### Results for crystals that contain strontium: minimum direct gaps

Calculated minimum direct gaps are given for 11 crystals that contain strontium. The calculations used LDA (VWN) and were run in FLEUR. All calculations used geometries relaxed beforehand with PBEsol. The mean atomic mass requires no calculation beyond the formula of each crystal.

```
crystal	structure	mean atomic mass (u)	minimum direct gap (eV)
SrTiO3	P4mm	36.70	2.181
SrCaO2	P-6m2	39.92	3.271
SrHfO3	cubic perovskite	62.82	3.818
SrTiO3	Amm2	36.70	2.204
Sr2ZrSnO6	I4/m	48.12	4.036
SrZrSO2	P4/mmm	48.58	2.319
SrCl2	Pnnm	52.84	4.982
Sr2TaGaO6	I4/m	52.19	4.085
Sr2HfTiO6	I4/m	49.76	2.725
Sr2TiSnO6	I4/m	43.78	3.025
Sr2ZnMoO6	I4/m	43.26	2.453
```

Of the crystals listed, SrCl2 has the largest minimum direct gap, at 4.982 eV, and SrTiO3 (P4mm) the smallest, at 2.181 eV. Crystals with a higher mean atomic mass tend to have a larger minimum direct gap as well, though not in every case. A counterexample is SrZrSO2 against SrCaO2: its mean atomic mass is higher (48.58 u against 39.92 u), but its minimum direct gap of 2.319 eV is smaller than the 3.271 eV of SrCaO2. The same inconsistency appears for SrHfO3 relative to Sr2TaGaO6. SrHfO3 has the higher mean atomic mass (62.82 u vs. 52.19 u), whereas its minimum direct gap is smaller (3.818 eV vs. 4.085 eV). The 4 crystals that contain titanium have a mean minimum direct gap of 2.534 eV. For the others the mean is 3.566 eV. Sr2ZrSnO6 (mean atomic mass 48.12 u) and SrZrSO2 (mean atomic mass 48.58 u) are nearly matched in mean atomic mass. Their minimum direct gaps, 4.036 eV and 2.319 eV, are not.